## A table of formation energy and volume per atom for crystals of space group R-3m that contain nickel

Using PBE+U as implemented in VASP, we computed the formation energy and volume per atom of 11 crystals of space group R-3m that contain nickel, and the table shows them side by side. The mean atomic mass is not a calculated result. It follows directly from the chemical formula.

```
crystal     formation energy (eV/atom)  mean atomic mass (u)  volume per atom (Å³)
K2Ni3SnF12                       -2.64                  33.4                 16.28
Cd4NiO5                          -1.30                  58.8                 12.75
Li4CrNi3O8                       -1.75                  24.0                  8.82
Li3Cr3NiO8                       -2.10                  24.2                  9.59
NiAg5F8                          -1.48                  53.6                 16.49
Na4CrNi3O8                       -1.56                  28.0                 10.35
Eu2Ga5Ni12                       -0.22                  71.4                 13.94
NiAg2Se2O6                       -0.98                  48.0                 13.67
Pr2GdNi9                         -0.30                  80.6                 15.02
Na3CrNi3O8                       -1.49                  28.3                 11.06
K2NiSe2O6                        -1.61                  35.5                 15.34
```

Crystals with a higher formation energy tend to have a higher mean atomic mass as well. One pair that goes against it is Li4CrNi3O8 and K2Ni3SnF12. Although Li4CrNi3O8 has the higher formation energy, -1.75 eV/atom compared with -2.64 eV/atom, its mean atomic mass of 24.0 u is lower than the 33.4 u of K2Ni3SnF12. Similar formation energies, -1.48 eV/atom for NiAg5F8 and -1.49 eV/atom for Na3CrNi3O8, go here with clearly different mean atomic masses, 53.6 u and 28.3 u. At the top stands Eu2Ga5Ni12, whose formation energy of -0.22 eV/atom is the highest in the table. At the other end lies K2Ni3SnF12, at -2.64 eV/atom.